Below are PET-OMat-S values of distance to the site's neighbours and change in volume per atom for 15 point defects in crystals that contain niobium, all calculated with UPET.

```
crystal	crystal structure	defect	mean distance to neighbours (Å)	change in volume (%)
Ta2NbSi6	C222	Zr-doped, cell of 36 atoms	2.754	1.00
TaNbCo6	P4/mmm	4.17% Cu	2.597	0.50
Hf2Ta2NbC5	C2/m	B-doped, cell of 30 atoms	2.286	0.56
Nb3P2C	R32	Se-doped, cell of 24 atoms	2.561	0.89
Nb2WMo	Pmm2	12.5% Pb	3.044	1.90
Na2TaNbO6	C2	25% Hg	2.746	5.60
NbGaO4	C2/m	16.7% Zn	2.127	1.01
NbC	rock salt	Ta-doped, cell of 32 atoms	2.228	-0.09
Ta3Nb2N5	Amm2	10% S	2.365	4.39
NbSi2	P6_422	Hf-doped, cell of 27 atoms	2.763	0.96
TaNbN2	Pmc2_1	12.5% Ti	2.006	-0.05
Nb3Al	Pm-3n	Si-doped, cell of 32 atoms	2.871	-0.58
Ta2NbC3	Immm	10% Mn	2.181	-0.99
Nb4As3P	C2	C-doped, cell of 32 atoms	2.398	-2.14
Ti2Ta2NbC5	C2/m	20% B	2.248	1.64
```

No clear trend connects distance to the site's neighbours with change in volume per atom in this set. Na2TaNbO6 with 25% Hg has the largest change in volume per atom (5.60 %) and C-doped Nb4As3P the smallest change in volume per atom (-2.14 %).